### Computed effective electron mass and minimum direct gap of selected crystals of four elements

For this report I calculated the effective electron mass and minimum direct gap of 8 crystals of four elements, using r2SCAN+rVV10 in the unnamed plane-wave code, and the results are gathered in the table below. The crystal structures had already been relaxed with PBE before these calculations were done. The mean atomic mass was not calculated but simply worked out from each formula.

```
crystal	structure	mean atomic mass (u)	electron mass (mₑ)	minimum direct gap (eV)
SrCaAg4O4	C2	62.3	0.95	1.7
SrCaTi2O6	Pmm2	31.9	0.70	2.8
SrCaHf2O6	Pmm2	58.1	0.66	4.6
LaYSc2O6	P4/mmm	41.4	0.63	3.0
ScZn2Al3O8	Cm	27.5	0.39	3.3
Au2BiSbSe4	Cc	130.1	0.36	1.3
Zn2Al3GaO8	Cm	29.2	0.32	2.7
SrCaSn2O6	Pmm2	46.1	0.22	2.5
```

The effective electron mass ranges from 0.22 mₑ for SrCaSn2O6 up to 0.95 mₑ for SrCaAg4O4. I could not find a clear connection between the effective electron mass and the minimum direct gap in these results. Taking the 4 crystals that contain calcium on their own gives a mean effective electron mass of 0.63 mₑ, while the rest of the table averages 0.42 mₑ.